We begin with a table of 9 sheets that contain sulfur and their electron affinity, band gap and ionisation energy. The values come from calculations with SCAN, carried out in GPAW. These calculations start from structures that had been relaxed with PBE+D3(BJ), not with the method used for the values themselves.

| crystal | form | electron affinity (eV) | band gap (eV) | ionisation energy (eV) |
|---|---|---|---|---|
| SiS2 | 2 layers | 3.19 | 3.57 | 6.754 |
| WS2 | turned 180°, S over S | 3.95 | 1.80 | 5.746 |
| Cu2WS4 | 2 layers | 4.24 | 1.68 | 5.925 |
| MoS2 | single layer | 4.31 | 1.86 | 6.177 |
| PtS2 | 3 layers | 4.84 | 0.78 | 5.616 |
| ZrHfS4 | single layer | 5.29 | 1.43 | 6.713 |
| ZrS2 | single layer | 5.30 | 1.46 | 6.759 |
| SnS2 | 3 layers | 5.37 | 1.60 | 6.977 |
| HfTiS4 | single layer | 5.69 | 0.66 | 6.343 |

There is a tendency in the table for the band gap to be smaller where the electron affinity is larger. SnS2 and PtS2 are one example that goes against this tendency. SnS2 has the larger electron affinity (5.37 eV against 4.84 eV), but its band gap is larger: 1.60 eV against 0.78 eV. Of all the crystals listed, SiS2 has the largest band gap, at 3.57 eV. The smallest band gap belongs to HfTiS4, at 0.66 eV.